# Calculated electron affinity and band gap of films with (10-10) faces

The 7 films with (10-10) faces considered here were each calculated with LDA, using CP2K 2026.2, and their electron affinity and band gap are collected in the table.

| crystal | crystal structure | film | electron affinity (eV) | band gap (eV) |
|---|---|---|---|---|
| InN(10-10) | wurtzite | 12.2 Å | 5.2 | 0.2 |
| B6AsP2N3(10-10) | P31m | 8.7 Å | 4.2 | 0.5 |
| CdSe(10-10) | – | 11 Å, Se at the surface | 4.7 | 1.1 |
| MgTe(10-10) | NiAs type | 10.9 Å | 5.0 | 1.1 |
| Ge(10-10) | P6_3/mmc | 3.5 Å, H-capped | 2.9 | 1.5 |
| SiC(10-10) | wurtzite | 8.0 Å, H-capped | 2.0 | 2.9 |
| Cs2ZrF6(10-10) | P-3m1 | 21.4 Å | 0.7 | 6.8 |

On the whole, a larger band gap is accompanied by a smaller electron affinity. MgTe(10-10) and B6AsP2N3(10-10) go against this tendency. MgTe(10-10) has the larger band gap of the two (1.1 eV against 0.5 eV). Yet its electron affinity is larger: 5.0 eV against 4.2 eV. Cs2ZrF6(10-10) shows the largest band gap in the set, 6.8 eV, while the smallest band gap, 0.2 eV, is found for InN(10-10).